# Results for crystals of three elements: minimum optical phonon frequency, maximum zone-centre phonon frequency without LO shift, density and mean nearest-neighbour distance

For 15 crystals of three elements, the table gives the minimum optical phonon frequency, maximum zone-centre phonon frequency without LO shift, density and mean nearest-neighbour distance as calculated with PBEsol in the unnamed code.

```
crystal   structure  min. optical phonon at Γ (cm⁻¹)  max. phonon at Γ, no LO shift (cm⁻¹)  density (g/cm³)  mean nearest-neighbour distance (Å)
SnC2O6         C222                             −270                               1164.31            3.670                                 1.44
GaIn2Bi3       Imm2                               25                                170.48            7.167                                 2.80
AlGa3Sb4       P3m1                               35                                318.12            5.237                                 2.65
InCuSe2         R3m                               35                                225.21            5.825                                 2.45
Al3GaSb4        R3m                               38                                323.93            4.560                                 2.66
MgCd3S4       I-42m                               59                                338.55            4.214                                 2.47
ZrTiN        Pmn2_1                               61                                587.52            6.105                                 2.13
Al2PtW       P4/mmm                               88                                378.09           12.422                                 2.66
B6Sb5P         P31m                               98                                694.67            5.890                                 2.12
BSbO4      I4_1/amd                              132                                956.54            5.978                                 1.58
TaSiC2          R3m                              138                                719.69            7.966                                 1.96
NbWMo2       P4/mmm                              150                                273.17           12.258                                 2.74
Al3NiRu        I4mm                              156                                426.02            6.139                                 2.51
MgZrN2         R-3m                              169                                626.31            5.265                                 2.23
GaAlN2       P4/mmm                              224                                641.34            5.840                                 2.07
```

With 2.80 Å, GaIn2Bi3 has the largest mean nearest-neighbour distance of all, while the mean nearest-neighbour distance of SnC2O6, 1.44 Å, is the smallest in the table. In most cases, where the mean nearest-neighbour distance is larger, the maximum zone-centre phonon frequency without LO shift is lower. Compare Al2PtW and InCuSe2: the first has the larger mean nearest-neighbour distance, 2.66 Å against 2.45 Å, but its maximum zone-centre phonon frequency without LO shift is higher, 378.09 cm⁻¹ against 225.21 cm⁻¹. Frequencies listed with a minus sign are imaginary. A structure with an imaginary mode is not stable in this form.